## Summary of elastic constant C44, elastic constant C11 and elastic constant C12 for crystals of the Cu3Au type

For 13 crystals of the Cu3Au type, the elastic constant C44, elastic constant C11 and elastic constant C12 were calculated with EAM, using LAMMPS. The results are given in the table below. The mean atomic mass column follows from the chemical formula and does not depend on the calculations.

| crystal | C44 (GPa) | C11 (GPa) | mean atomic mass (u) | C12 (GPa) |
|---|---|---|---|---|
| Cu3Pd | 57 | 140.6 | 74.3 | 114.7 |
| NiAu3 | 57 | 193.6 | 162.4 | 149.8 |
| AuPt3 | 58 | 293.5 | 195.6 | 230.4 |
| NiAg3 | 60 | 148.9 | 95.6 | 103.1 |
| CoAu3 | 61 | 212.4 | 162.5 | 163.5 |
| CoAg3 | 68 | 161.7 | 95.6 | 108.3 |
| Ni3Au | 73 | 182.9 | 93.3 | 127.2 |
| Cu3Ag | 75 | 180.0 | 74.6 | 128.5 |
| Pd3Pt | 83 | 289.4 | 128.6 | 215.3 |
| NiCu3 | 91 | 177.2 | 62.3 | 110.3 |
| TaCo3 | 115 | 289.8 | 89.4 | 193.0 |
| FeNi3 | 117 | 202.1 | 58.0 | 137.8 |
| Ni3Cu | 118 | 231.4 | 59.9 | 136.6 |

The elastic constant C11 and the elastic constant C12 mostly move in the same direction. A crystal with a higher elastic constant C11 usually also has a higher elastic constant C12. One exception: CoAg3 has a higher elastic constant C11 than Cu3Pd (161.7 GPa against 140.6 GPa), while the elastic constant C12 of CoAg3 is lower (108.3 GPa against 114.7 GPa). In the comparison of Ni3Cu with NiAu3, the tendency is broken as well. The elastic constant C11 is 231.4 GPa for Ni3Cu and 193.6 GPa for NiAu3, so Ni3Cu has the higher elastic constant C11. The elastic constant C12 of Ni3Cu is still lower, with 136.6 GPa against 149.8 GPa.